Table 1 lists the change in volume per atom and substitution energy of 9 selenium-doped crystals, calculated at the r2SCAN level with VASP.

```
crystal,crystal structure,defect,change in volume (%),substitution energy (eV)
Zn3CdTeS3,P3m1,"Se-doped, cell of 32 atoms",-1.556,-0.83
AlInSbN,R3m,"Se-doped, cell of 28 atoms",-1.018,-1.77
Cs2IF,P4/mbm,"Se-doped, cell of 32 atoms",-0.993,2.23
Na4HgP2,R-3m,"Se-doped, cell of 28 atoms",-0.178,-0.62
KFeCl4,P2_1/c,"Se-doped, cell of 24 atoms",-0.085,2.53
MgCdS2,P3m1,"Se-doped, cell of 36 atoms",0.784,0.29
NbN,NiAs type,"Se-doped, cell of 36 atoms",3.804,5.76
C,diamond,"Se-doped, cell of 54 atoms",4.390,14.75
SrBi2O6,P-31m,"Se-doped, cell of 27 atoms",4.443,2.32
```

The substitution energy ranges from -1.77 eV for Se-doped AlInSbN to 14.75 eV for Se-doped C. Across the table, substitution energy and change in volume per atom broadly rise together. Exceptions do occur. Se-doped NbN has a higher substitution energy than Se-doped SrBi2O6 (5.76 eV against 2.32 eV), yet its change in volume per atom is smaller (3.804 % against 4.443 %).

For the neutral defects studied, energies are given relative to the pure elements, with which atoms are exchanged.